UPET calculations with PET-OMAD-S gave the shear modulus, elastic constant C13 and elastic constant C44 of the 10 crystals of space group P6/mmm in the table. Unlike the other columns, the mean atomic mass is fixed by the formula alone.

```
crystal   shear modulus (GPa)  C13 (GPa)  C44 (GPa)  mean atomic mass (u)
YH2Cl                      26       6.76       4.10                 31.59
NaZn2                      20      24.07      16.03                 51.25
YGa2                       54      32.92      52.55                 76.12
Zr5Hf                      37      42.51      22.57                105.77
YSi2                       20      44.59      46.67                 48.36
LaIn3Si2                    5      49.10       6.30                 89.92
LuB2                      135     122.88     148.65                 65.53
ZrNbB4                    199     141.86     229.58                 37.90
NbB2                      184     175.37     219.65                 38.18
HfNb3B8                   192     176.77     229.66                 45.31
```

ZrNbB4 has the highest shear modulus in the table (199 GPa), and LaIn3Si2 has the lowest shear modulus (5 GPa). In this table, a higher elastic constant C44 usually comes with a higher shear modulus.

Not every pair fits. Although the elastic constant C44 of NaZn2 is higher than that of YH2Cl (16.03 GPa, 4.10 GPa), its shear modulus, 20 GPa, is lower than the 26 GPa of YH2Cl. Crystals that contain boron (4 in the table) average 178 GPa in shear modulus, while the others average 27 GPa.